Using the unnamed code at the PBE level, I obtained the mean nearest-neighbour distance and work function for 19 films that contain germanium, as tabulated below.

| crystal | crystal structure | film | mean nearest-neighbour distance (Å) | work function (eV) |
|---|---|---|---|---|
| La3ScGe3(11-20) | P-6m2 | 4.7 Å | 2.85 | 2.88 |
| LaIrGe3(100) | I4mm | 4.5 Å | 2.63 | 4.21 |
| TiAgGe(10-10) | P-62m | 17.5 Å | 2.62 | 3.86 |
| WSiGe(110) | I4mm | 11.6 Å | 2.57 | 4.33 |
| W2Si3Ge(010) | – | 12 Å, Ge at the surface | 2.56 | 4.34 |
| CeCu2Ge2(100) | I4/mmm | 4.2 Å | 2.56 | 3.99 |
| Ti2Si3Ge(100) | C2 | 8.5 Å | 2.56 | 4.20 |
| PdPtGe2(100) | Pmn2_1 | 3.7 Å | 2.55 | 4.83 |
| ZrTiSi3Ge(100) | C2 | 4.4 Å | 2.51 | 4.02 |
| TiNiGe2(010) | Pmn2_1 | 11.8 Å | 2.49 | 3.99 |
| NiPtGe2(010) | – | 11 Å, Ge at the surface | 2.45 | 4.64 |
| CoNiRuGe6(11-20) | P3m1 | 8.1 Å | 2.42 | 4.57 |
| YNi2Ge2(100) | I4/mmm | 4.1 Å | 2.40 | 4.35 |
| FeGe(001) | P2_13 | 7.0 Å | 2.39 | 4.41 |
| Co3Ge2(11-20) | P-6m2 | 5.9 Å | 2.38 | 4.76 |
| Ni5Pd5Pt2Si5Ge3(100) | – | 8 Å, Pt at the surface | 2.34 | 4.83 |
| Ni2SiGe(010) | – | 12 Å, Ge at the surface | 2.31 | 4.37 |
| Ta3Nb3Ge2C4(10-10) | – | 8 Å, Ge at the surface | 2.29 | 5.05 |
| CoNiSiGe(100) | P2_1 | 4.6 Å | 2.28 | 4.69 |

- I find the largest work function for Ta3Nb3Ge2C4(10-10) and the smallest for La3ScGe3(11-20), at 5.05 eV and 2.88 eV respectively.
- Crystals with a larger work function tend to have a smaller mean nearest-neighbour distance.
- An exception is found for PdPtGe2(100) and Ni2SiGe(010): the work function of PdPtGe2(100) is larger (4.83 eV against 4.37 eV), yet its mean nearest-neighbour distance is larger (2.55 Å against 2.31 Å).
- Among the crystals, 3 contain platinum. Their mean work function is 4.77 eV, compared with 4.25 eV for the others.